# Ionisation energy and electron affinity for films with (11-20) faces

This table collects 10 films with (11-20) faces together with their ionisation energy and electron affinity. The values come from calculations with BLYP, run in VASP. Before these calculations, the crystal structures had been relaxed with a different method, PBE.

```
crystal          crystal structure             film  ionisation energy (eV)  electron affinity (eV)
MgZnO2(11-20)                 P3m1            6.6 Å                     5.7                   3.433
CaCd2As2(11-20)              P-3m1            4.5 Å                     4.5                   3.487
TiS(11-20)                 WC type            6.5 Å                     3.6                   3.590
SnPbTe2(11-20)                R-3m            9.2 Å                     4.4                   3.635
GaCuAsBr(11-20)                R3m            8.1 Å                     5.0                   3.687
CdTe(11-20)               wurtzite           11.7 Å                     5.1                   3.776
CdPbTe2(11-20)                R-3m            9.0 Å                     4.6                   3.853
MgSnAs2(11-20)                 R3m            4.3 Å                     5.1                   3.905
Pb5SeS4(11-20)                R-3m            6.4 Å                     4.1                   4.038
GeSn(11-20)                   R-3m  8.8 Å, H-capped                     4.3                   4.213
```

The highest ionisation energy belongs to MgZnO2(11-20) (5.7 eV), and the lowest to TiS(11-20) (3.6 eV). If you compare the electron affinity with the ionisation energy, no clear pattern shows up in this table.